Listed are 7 crystals that contain selenium with their densities, as calculated with r2SCAN+D4 in the unnamed code. Unlike the other columns, the mean atomic mass comes from the formula alone.

| crystal | structure | density (g/cm³) | mean atomic mass (u) |
|---|---|---|---|
| SnSe | rock salt | 6.1 | 98.8 |
| PtSe2 | CdI2 type | 9.2 | 117.7 |
| SnSe2 | CdI2 type | 5.8 | 92.2 |
| SiSe | WC type | 4.4 | 53.5 |
| PbSe | rock salt | 8.2 | 143.1 |
| PbSe | Cmcm | 8.2 | 143.1 |
| WSe2 | R3m | 9.1 | 113.9 |

A higher mean atomic mass generally goes with a higher density in this set. The trend does not hold for PbSe (rock salt) and PtSe2. With 143.1 u against 117.7 u, the mean atomic mass of PbSe (rock salt) is higher, while its density, 8.2 g/cm³ against 9.2 g/cm³, is lower. PbSe (rock salt) is less dense than PtSe2 because its volume per atom, 29.10 Å³, exceeds that of PtSe2, 21.23 Å³, by enough to offset its heavier atoms. The density ranges from 4.4 g/cm³ for SiSe to 9.2 g/cm³ for PtSe2.